For 11 crystals of space group C2/m that contain oxygen, the table gives the minimum direct gaps as calculated with HSE06@PBE using GPAW 26.7.0. All structures come from an earlier relaxation with PBE. Unlike the other columns, the mean atomic mass follows directly from the formula.

```
crystal    mean atomic mass (u)  minimum direct gap (eV)
GeSn3O8                      46                     2.31
ZnGa4CdO8                    42                     2.33
Ca2SnTeO6                    42                     2.95
NaLaSn2O6                    50                     3.96
Li5NbO5                      19                     5.17
ZrHfO4                       56                     5.51
La2O3                        65                     5.61
NaLi3C2O6                    14                     5.76
YAlO3                        33                     5.82
Sr2MgB2O6                    29                     6.38
Lu2Si2O7                     47                     6.62
```

The largest minimum direct gap is found for Lu2Si2O7 and the smallest for GeSn3O8, with 6.62 eV and 2.31 eV. The mean atomic mass does not follow the minimum direct gap in any clear way here. Averaged over the 3 crystals that contain tin, the minimum direct gap is 3.07 eV, against 5.40 eV for the rest.